Results for point defects in crystals that contain sodium: maximum atomic spin moment and maximum gap near the Fermi level

For 7 point defects in crystals that contain sodium, the maximum atomic spin moment and maximum gap near the Fermi level were calculated with PBE0@PBE, using GPAW 26.7.0. The results are given in the table below. All calculations use crystal structures that had previously been relaxed with PBEsol.

```
crystal   crystal structure                                                               defect  max. spin moment of an atom (μB)  max. gap near the Fermi level (eV)
Na2Zn2S3             P2_1/c                                           Pb-doped, cell of 28 atoms                              0.18                                 2.2
NaClO4                 Cmcm                                         Cl vacancy, cell of 35 atoms                              0.50                                 2.3
Na3NO3                 I4cm                                                              8.33% F                              0.26                                 2.8
Na3SbO3               I-43m                                    Li interstitial, cell of 29 atoms                              0.03                                 3.0
NaCl                   Immm  S-doped, +0.75% biaxial strain in the (110) plane, cell of 32 atoms                              0.43                                 3.4
NaBH4              P4_2/nmc                                         Na vacancy, cell of 23 atoms                              0.07                                 3.8
K2Na3F5                R-3m                                     H interstitial, cell of 31 atoms                              0.25                                 5.2
```

No clear connection between the maximum gap near the Fermi level and the maximum atomic spin moment can be seen among these crystals. The largest maximum gap near the Fermi level in the table belongs to the H interstitial in K2Na3F5, at 5.2 eV, and the smallest to Pb-doped Na2Zn2S3, at 2.2 eV.